Crystals that contain cadmium: band gaps

For 11 crystals that contain cadmium, we calculated the band gaps with HSE06@PBE, using GPAW, and collect the results here. The structures had been relaxed beforehand with PBE. No calculation is needed for the mean atomic mass, which the formula fixes.

```
crystal             mean atomic mass (u)  band gap (eV)
ZnCdF4 (I4_1/amd)                  42.30          5.001
ZrTa2CdO8 (Cm)                     57.79          4.902
Cd3Br3ClF2 (Fmm2)                  72.27          3.024
ZrCdN2 (R-3m)                      57.91          2.721
Zn3CdS4 (Amm2)                     54.60          2.638
Mg3Zn4CdTe8 (Pm)                   91.73          2.013
Li2ZnCdP2 (P-4m2)                  42.27          1.714
Cd3Se2S (I-4m2)                    87.87          1.416
MgZnCdHgSe4 (Pm)                   89.82          1.349
MgCd2HgSe4 (Pmm2)                  95.70          1.236
Tl2CdSnTe4 (I-42m)                143.78          0.916
```

Broadly, a higher mean atomic mass goes with a smaller band gap in this set. Cd3Br3ClF2 runs against this trend: its mean atomic mass is higher than that of Li2ZnCdP2 (72.27 u against 42.27 u), yet its band gap, at 3.024 eV, is larger than the 1.714 eV of Li2ZnCdP2.

Mg3Zn4CdTe8 is another exception: its mean atomic mass of 91.73 u is higher than the 87.87 u of Cd3Se2S, yet its band gap of 2.013 eV is larger than the 1.416 eV of Cd3Se2S. Compare ZrTa2CdO8 and ZrCdN2. Their mean atomic masses are close, 57.79 u and 57.91 u, yet their band gaps are 4.902 eV and 2.721 eV.